Using VASP, the minimum direct gaps of the 11 crystals that contain tellurium collected in this table were computed with HSE06. All crystal structures were relaxed beforehand with r2SCAN. The column of mean atomic masses is derived from the formulas rather than computed.

| crystal | mean atomic mass (u) | minimum direct gap (eV) |
|---|---|---|
| Zn2CdHg3Te6 (Cm) | 134 | 0.78 |
| SnTe (P6_3/mmc) | 123 | 0.76 |
| AlAgSnTe4 (I-4) | 109 | 1.59 |
| Cd3HgTe2S2 (P3m1) | 107 | 0.51 |
| MgZnCd3Te5 (R3m) | 106 | 1.72 |
| Zn3Cd3Te5S (P3m1) | 100 | 1.30 |
| ZnCdTeSe (Pmm2) | 96 | 1.45 |
| ZnInPTe (R3m) | 85 | 1.29 |
| Ge6Te2Se3S (C2/m) | 80 | 0.26 |
| Hf2Sn2TeS7 (Cm) | 79 | 0.55 |
| Ca2TeSe (P-6m2) | 72 | 3.25 |

- Across the table, the minimum direct gap ranges from 0.26 eV for Ge6Te2Se3S to 3.25 eV for Ca2TeSe.
- Comparing the minimum direct gap with the mean atomic mass across the table reveals no systematic trend.
- Splitting the table into the 4 crystals that contain sulfur and the rest gives mean values of minimum direct gap of 0.66 eV and 1.55 eV, respectively.